Here 9 point defects in crystals that contain aluminium are set out with their maximum gap near the Fermi level and maximum shift of a host atom. None of these figures is measured: each was computed with PBE in VASP.

| crystal | crystal structure | defect | max. gap near the Fermi level (eV) | max. shift of a host atom (Å) |
|---|---|---|---|---|
| Al2SbAs | P3m1 | Sb vacancy, cell of 35 atoms | 0.373 | 0.891 |
| Al3Ga2InAs6 | Cm | O interstitial, cell of 25 atoms | 0.712 | 0.473 |
| Al4Ga3As7 | R3m | As vacancy (site 7 of 7), cell of 41 atoms | 0.327 | 0.404 |
| InAlN2 | Pmn2_1 | Al-on-In antisite, cell of 32 atoms | 1.168 | 0.240 |
| AlNi2SbO6 | R3 | Ni vacancy (site 1 of 2), cell of 39 atoms | 0.736 | 0.137 |
| AlGaIn2O6 | P-6m2 | Ga-on-In antisite, cell of 30 atoms | 1.529 | 0.131 |
| Al2SbP | P-4m2 | Cu interstitial, cell of 33 atoms | 0.411 | 0.118 |
| Al2GaAs2P | P3m1 | P-on-As antisite (next to 4 Al), cell of 24 atoms | 1.267 | 0.067 |
| Al2GaP3 | Cm | Ga-on-Al antisite (site 4 of 4), cell of 24 atoms | 1.688 | 0.009 |

- At one end of the range of maximum shifts of a host atom stands the Sb vacancy in Al2SbAs, with 0.891 Å. At the other end is the Ga-on-Al antisite in Al2GaP3, with 0.009 Å.
- As a general tendency, where the maximum gap near the Fermi level is larger, the maximum shift of a host atom is smaller.
- Compare the Al-on-In antisite in InAlN2 with the Cu interstitial in Al2SbP. The maximum gap near the Fermi level of the Al-on-In antisite in InAlN2 is larger (1.168 eV against 0.411 eV), while its maximum shift of a host atom is larger (0.240 Å against 0.118 Å).